Computed mean nearest-neighbour distance, band gap and density for crystals of space group R-3

Listed here are 11 crystals of space group R-3 together with their mean nearest-neighbour distance, band gap and density, which were computed with r2SCAN using the unnamed code.

```
crystal    mean nearest-neighbour distance (Å)  band gap (eV)  density (g/cm³)
TlAsF6                                  1.8959            5.4              5.4
Li2TaSbO6                               1.9637            3.8              6.5
MgZrF6                                  1.9830            7.6              3.0
NbGaF6                                  1.9949            3.6              2.5
Sc6TeO12                                1.9955            4.3              4.5
BaTiO3                                  2.0475            4.0              5.4
MnSnO3                                  2.0593            0.7              6.1
TaNb6N7                                 2.1414            0.0              9.2
Ba2TaBiO6                               2.1769            2.9              8.0
Hf3Ni4                                  2.5309            0.0             12.2
Al6Ru                                   2.6939            0.0              4.2
```

Of all the crystals in the table, Al6Ru shows the largest mean nearest-neighbour distance (2.6939 Å) and TlAsF6 the smallest (1.8959 Å). The mean nearest-neighbour distance and the band gap tend to move in opposite directions: where the mean nearest-neighbour distance is larger, the band gap is mostly smaller. Sc6TeO12 and Li2TaSbO6 go against this: Sc6TeO12 has the larger mean nearest-neighbour distance of the two (1.9955 Å against 1.9637 Å), yet its band gap is larger (4.3 eV against 3.8 eV).